**Density and volume per atom of crystals of two elements**

For 7 crystals of two elements we calculated the density and volume per atom with PBEsol, using VASP. The results are collected in the table below. Unlike the other columns, the mean atomic mass is obtained from the formula rather than from the calculations.

```
crystal  structure  density (g/cm³)  mean atomic mass (u)  volume per atom (Å³)
GeS           Pnma              4.4                  52.3                  19.7
TiS      rock salt              4.5                  40.0                  14.7
ErMg     CsCl type              5.8                  95.8                  27.3
FeCo          Pmm2              8.8                  57.4                  10.9
FeRu     CsCl type             10.5                  78.5                  12.4
HfV      CsCl type             11.0                 114.7                  17.3
Hg4As         R-3m             13.1                 175.5                  22.3
```

Values of the density range from 4.4 g/cm³ for GeS to 13.1 g/cm³ for Hg4As. Broadly speaking, the density follows the mean atomic mass: where one is higher, the other is usually higher. The comparison of GeS with TiS runs counter to this trend. Although GeS has the higher mean atomic mass of the two (52.3 u against 40.0 u), its density is lower (4.4 g/cm³ against 4.5 g/cm³).